**Crystals of three elements, calculated transverse speed of sound, elastic constant C33 and heat capacity at 300 K**

Values of transverse speed of sound, elastic constant C33 and heat capacity at 300 K for 18 crystals of three elements follow. They were calculated with PET-OMAD-S in UPET 0.3.1. The mean atomic mass is not calculated but follows from the formula.

| crystal | structure | transverse speed of sound (km/s) | mean atomic mass (u) | C33 (GPa) | isobaric heat capacity at 300 K (J/(K·mol of atoms)) |
|---|---|---|---|---|---|
| Ta2VN3 | P-6m2 | 4.09 | 75.81 | 743 | 18.7 |
| In2SbP | R3m | 2.01 | 95.59 | 93 | 23.7 |
| CsInSe2 | I4/mcm | 1.46 | 101.42 | 72 | 25.0 |
| InAlN2 | P3m1 | 3.60 | 42.45 | 325 | 17.9 |
| AlAgS2 | I-42d | 2.16 | 49.74 | 85 | 22.0 |
| Rb3VO8 | I-42m | 1.98 | 36.28 | 45 | 21.0 |
| CuPdSb2 | P-3m1 | 1.83 | 103.37 | 156 | 24.8 |
| LiPN2 | I-42d | 5.81 | 16.48 | 208 | 14.7 |
| ScAlO3 | R3c | 4.94 | 23.99 | 240 | 17.9 |
| BaZn2P2 | I4/mmm | 2.52 | 66.01 | 92 | 24.0 |
| Sr2CaBi2 | P-3m1 | 1.51 | 126.66 | 39 | 24.9 |
| ScAl2N3 | I-4m2 | 4.61 | 23.49 | 230 | 16.7 |
| YB2C2 | P4/mbm | 5.44 | 26.91 | 228 | 14.4 |
| ZnIn2Se4 | I-4 | 1.81 | 87.27 | 48 | 24.0 |
| Al2PN | P-4m2 | 4.88 | 24.74 | 176 | 18.9 |
| SrHCl | P4/nmm | 2.59 | 41.36 | 56 | 18.9 |
| YTlS2 | R-3m | 2.16 | 89.35 | 89 | 24.7 |
| Cd2SeS | P3m1 | 1.71 | 83.96 | 88 | 23.7 |

Of all entries, CsInSe2 has the highest heat capacity at 300 K and YB2C2 the lowest heat capacity at 300 K, at 25.0 J/(K·mol of atoms) and 14.4 J/(K·mol of atoms). Crystals with a higher transverse speed of sound mostly have a lower heat capacity at 300 K. The trend does not hold for BaZn2P2 and Rb3VO8. BaZn2P2 has the higher transverse speed of sound, 2.52 km/s against 1.98 km/s, but its heat capacity at 300 K is higher, 24.0 J/(K·mol of atoms) against 21.0 J/(K·mol of atoms). The tendency fails for YTlS2 and Cd2SeS too: although the transverse speed of sound of YTlS2 (2.16 km/s) is higher than that of Cd2SeS (1.71 km/s), its heat capacity at 300 K (24.7 J/(K·mol of atoms)) is higher than that of Cd2SeS (23.7 J/(K·mol of atoms)). The mean heat capacity at 300 K is 17.4 J/(K·mol of atoms) among the 5 crystals that contain nitrogen and 22.2 J/(K·mol of atoms) among the others.